The values below are elastic constant C44 and Young's modulus of 7 crystals with the rock-salt structure that contain phosphorus, computed with PET-MAD-S 1.6 as implemented in UPET 0.3.1.

| crystal | C44 (GPa) | Young's modulus (GPa) |
|---|---|---|
| SnP | 31 | 103 |
| LaP | 35 | 120 |
| InP | 44 | 123 |
| GaP | 50 | 138 |
| YP | 45 | 144 |
| AlP | 61 | 162 |
| TiP | 48 | 188 |

In this table, elastic constant C44 and Young's modulus tend to rise together. GaP has a higher elastic constant C44 than YP (50 GPa against 45 GPa), yet its Young's modulus is lower: 138 GPa against 144 GPa. The series AlP 61 GPa, GaP 50 GPa, InP 44 GPa changes only one element, down its group, and the elastic constant C44 decreases each time. The elastic constant C44 ranges from 31 GPa for SnP to 61 GPa for AlP.